**Maximum atomic spin moments of crystals that contain indium**

The table lists the maximum atomic spin moments of 9 crystals that contain indium, calculated with LAK in VASP. Before the calculations, each structure was relaxed using PBEsol. The mean atomic mass is not a calculated result. It follows directly from the formula. Keep in mind that such calculations do not show whether a crystal can be made. Some of the crystals listed exist only on paper.

| crystal | mean atomic mass (u) | max. spin moment of an atom (μB) |
|---|---|---|
| GdScIn (P6_3/mmc) | 105.7 | 6.904 |
| GdInCuO4 (I4mm) | 57.1 | 6.699 |
| MnInF3 (R3m) | 45.4 | 4.629 |
| MnInBr3 (R3m) | 81.9 | 4.534 |
| MnIn2PbTe4 (I-42m) | 125.3 | 4.290 |
| MnIn2SnTe4 (I-42m) | 114.2 | 4.287 |
| MnInNiCu (P4/nmm) | 73.0 | 3.909 |
| InFe3C (Pm-3m) | 58.9 | 2.398 |
| In2Fe9GeC3 (P-3m1) | 56.1 | 2.309 |

In this table the maximum atomic spin moment and the mean atomic mass show no clear relation. GdScIn has the largest maximum atomic spin moment in the table, 6.904 μB, and In2Fe9GeC3 has the smallest maximum atomic spin moment, 2.309 μB.